## On the volume per atom, density and formation energy of crystals that contain arsenic

Calculations with PBEsol in the unnamed code were made for 18 crystals that contain arsenic, and the volume per atom, density and formation energy obtained from them are listed below. No calculation was needed for the mean atomic mass, which was obtained from the formula of each crystal.

```
crystal,mean atomic mass (u),volume per atom (Å³),density (g/cm³),formation energy (eV/atom)
SrAs2O6 (P-31m),37.05,12.47,4.9,-1.868
ZnAlAsS (R3m),49.84,21.05,3.9,-0.629
HfTiGa2As2 (C2),85.94,16.46,8.7,-0.592
Cs4CdAsP (R3m),107.14,44.67,4.0,-0.381
Al2InAs2P (I-4m2),58.27,23.59,4.1,-0.376
AlGa3AsN3 (P3m1),44.14,13.60,5.4,-0.346
Al3Ga2InAs6 (Pm),65.40,23.60,4.6,-0.344
AlGa2As2N (Pm),55.05,18.02,5.1,-0.298
Al4Ga2In2As5N3 (Pm),55.85,18.52,5.0,-0.296
AlGa2In2As5 (R3m),77.07,24.86,5.1,-0.264
Al3GaAs2P2 (P-1),45.31,22.11,3.4,-0.227
Al3InSb2AsP (Cm),68.15,26.41,4.3,-0.223
Ga2In4As3P3 (P3m1),76.37,24.95,5.1,-0.222
Ga6Sb3As2P (Cm),80.37,25.00,5.3,-0.182
ZnGeAs2 (I-42d),71.96,22.36,5.3,-0.128
Ga3In3Sb5As (Cm),103.11,30.46,5.6,-0.105
SiPbAs2 (I-42d),96.28,24.15,6.6,0.047
BSbAsP (R3m),59.62,20.34,4.9,0.251
```

Crystals with a larger volume per atom tended to have a higher mean atomic mass as well. An exception was found in Al2InAs2P and HfTiGa2As2. Although the volume per atom was larger for Al2InAs2P (23.59 Å³) than for HfTiGa2As2 (16.46 Å³), the mean atomic mass of Al2InAs2P was lower: 58.27 u against 85.94 u.

Averaged over the 3 crystals that contain nitrogen, the volume per atom came to 16.71 Å³, against 24.17 Å³ for the remaining crystals. The largest volume per atom in the table was that of Cs4CdAsP, 44.67 Å³, and the smallest was that of SrAs2O6, 12.47 Å³.